This table gives calculated values of maximum atomic spin moments for 6 crystals of three elements. The calculations were done with PW91 in FLEUR. The crystal structures used here had already been relaxed with LDA, which is a different method. Only the mean atomic mass column was not calculated in this way: it is taken from the formula.

```
crystal,structure,mean atomic mass (u),max. spin moment of an atom (μB)
NbVO4,P-4m2,35,1.534
ZnCoO2,P3m1,39,2.332
CoNiSi,half-Heusler,49,0.904
Co2Cu11Ag3,P3m1,71,1.671
CoIrRu,P3m1,117,1.218
CoPtIr,P3m1,149,1.544
```

Of the crystals in the table, ZnCoO2 has the largest maximum atomic spin moment, at 2.332 μB, and CoNiSi has the smallest, at 0.904 μB. If you compare the mean atomic mass with the maximum atomic spin moment, you will not find any clear pattern here.